# Calculated band gap and volume per atom for crystals that contain oxygen

Calculated with r2SCAN in the unnamed plane-wave code, the band gap and volume per atom of 10 crystals that contain oxygen are listed here.

| crystal | structure | band gap (eV) | volume per atom (Å³) |
|---|---|---|---|
| TlO2 | P4/nmm | 0.0 | 11.70 |
| NiO2 | C2/m | 1.5 | 10.30 |
| SnO2 | Pbcn | 2.1 | 11.86 |
| CeO2 | Imm2 | 2.2 | 13.40 |
| Ga2O3 | corundum | 3.5 | 9.64 |
| SiO2 | I4_122 | 5.6 | 14.75 |
| SiO2 | Cmme | 6.2 | 17.44 |
| SiO2 | Im-3m | 6.2 | 19.84 |
| SiO2 | I-43m | 6.3 | 19.70 |
| SiO2 | P6_522 | 6.4 | 17.98 |

As a rule, though not in every case, the crystals with a larger volume per atom also have a larger band gap. An exception is TlO2. Its volume per atom, 11.70 Å³, is larger than that of Ga2O3, 9.64 Å³, but its band gap, 0.0 eV, is smaller than the 3.5 eV of Ga2O3. Averaged over the 5 crystals that contain silicon, the volume per atom is 17.94 Å³, against 11.38 Å³ for the rest. SiO2 (Im-3m) has the largest volume per atom in the table, 19.84 Å³. The smallest belongs to Ga2O3, with 9.64 Å³.